## Films that contain arsenic, calculated surface energy and electron affinity

The following table contains calculated values of the surface energy and electron affinity for 9 films that contain arsenic. The calculations were carried out in GPAW 26.7.0 with PBE.

```
crystal	crystal structure	film	surface energy (J/m²)	electron affinity (eV)
GaInAs2(11-20)	P3m1	4.2 Å	0.35	3.650
GaIn2Sb2As(100)	Imm2	8.9 Å	0.36	3.866
Al2In3As4P(010)	Cm	4.2 Å	0.45	3.611
SrZn2As2(11-20)	P-3m1	6.4 Å	0.56	3.347
AlGaInAs3(010)	Imm2	6.2 Å	0.60	4.688
AlIn2As2P(010)	Cm	6.3 Å	0.61	4.595
Ga2BAs3(100)	Imm2	5.7 Å	0.63	4.776
Al4As3P(010)	Cm	8.0 Å	0.73	4.242
BAs(110)	zinc blende	15.3 Å	1.47	4.779
```

The lowest surface energy is obtained for GaInAs2(11-20), with 0.35 J/m², and the highest for BAs(110), with 1.47 J/m². Crystals with a higher surface energy mostly have a larger electron affinity as well. This does not hold for SrZn2As2(11-20) and GaInAs2(11-20). The surface energy of SrZn2As2(11-20) is higher (0.56 J/m² against 0.35 J/m²), but its electron affinity is smaller (3.347 eV against 3.650 eV). Taken together, the 5 crystals that contain indium give a mean surface energy of 0.47 J/m², the remaining ones a mean of 0.85 J/m².